**Computed values of elastic constant C44 and formation energy for crystals that contain cadmium**

We start with 8 crystals that contain cadmium. Their elastic constant C44 and formation energy were calculated with PET-OMAD-S in UPET, and the table shows the results.

| crystal | C44 (GPa) | formation energy (eV/atom) |
|---|---|---|
| ZnCd3HgTe5 (R3m) | 12.6 | -0.32 |
| BeCd2Te2Se (P3m1) | 15.0 | -0.30 |
| TiZnCdSe4 (I-4) | 14.3 | -0.68 |
| Cd3Cu3P4 (P-43m) | 4.5 | 0.13 |
| Ga2CdSe4 (I-4) | 28.7 | -0.59 |
| CdPbSbP (R3m) | 12.1 | 0.23 |
| Zn2CdS3 (P3m1) | 22.9 | -0.74 |
| Al2CdSe4 (I-4) | 28.3 | -0.77 |

At one end of the range is Ga2CdSe4, whose elastic constant C44 is highest in the table at 28.7 GPa, and at the other end is Cd3Cu3P4, whose elastic constant C44 is lowest, at 4.5 GPa. As a rule, though not without exceptions, the crystals whose formation energy is higher have a lower elastic constant C44. Look at Ga2CdSe4 and Zn2CdS3 to see that the rule is not strict: Ga2CdSe4 has a higher formation energy (-0.59 eV/atom against -0.74 eV/atom), but a higher elastic constant C44 (28.7 GPa against 22.9 GPa).

A word of caution: calculations like these say nothing about whether every crystal here can be made, and some of them are known only on paper.